Calculated density of states near the Fermi level and maximum atomic spin moment of point defects in crystals that contain vanadium

Here are 17 point defects in crystals that contain vanadium with their density of states near the Fermi level and maximum atomic spin moment, all calculated with r2SCAN in the unnamed plane-wave code. The geometries are those relaxed with PBE, a separate step with another method.

```
crystal,crystal structure,defect,DOS within 0.4 eV of the Fermi level (states/eV per atom),max. spin moment of an atom (μB)
NbVO4,Pmma,"O vacancy (next to 1 Nb and 2 V), cell of 23 atoms",0.333,1.3
V5Si3,P6_3/mcm,"W-doped, cell of 32 atoms",0.716,0.8
Hf2TiVN4,P2/m,"Bi-doped, cell of 32 atoms",0.301,1.9
V2Si3C5,P3m1,"C-on-Si antisite (site 3 of 3), cell of 40 atoms",0.341,0.3
VO2,P4_2/mnm,"W-doped, cell of 24 atoms",0.357,1.1
TiVZn6,P4/mmm,"V-on-Zn antisite (next to 4 Ti and 8 Zn), cell of 32 atoms",0.470,1.6
Ca3VAs2C,P-6m2,"As vacancy, cell of 27 atoms",0.491,1.8
V2AlO4,I4_1/amd,"V vacancy, cell of 27 atoms",0.219,1.8
ScNb2VB4,Amm2,"Mn-doped, cell of 32 atoms",0.425,2.7
VPt3,Cu3Au type,"W-doped, cell of 32 atoms",0.794,1.8
V3Al3C4O4,Pm,"V vacancy (next to 2 C and 3 O), cell of 27 atoms",0.112,1.0
VIr2RuO8,Cmm2,"O vacancy (site 3 of 4), cell of 23 atoms",0.443,0.9
V2O3,R-3c,"O vacancy, cell of 39 atoms",0.583,1.4
Ta3Nb2VN6,P3,"N vacancy (next to 1 Nb, 3 Ta and 1 V), cell of 35 atoms",0.181,0.9
Ti2VWO8,Cmm2,"Ti vacancy (site 1 of 2), cell of 23 atoms",0.164,1.3
TiTaV2C4,P2/c,25% Cr,0.383,1.9
VSi3C4,P3m1,"B-doped, cell of 32 atoms",0.216,0.6
```

Between the density of states near the Fermi level and the maximum atomic spin moment, this table shows no clear relation.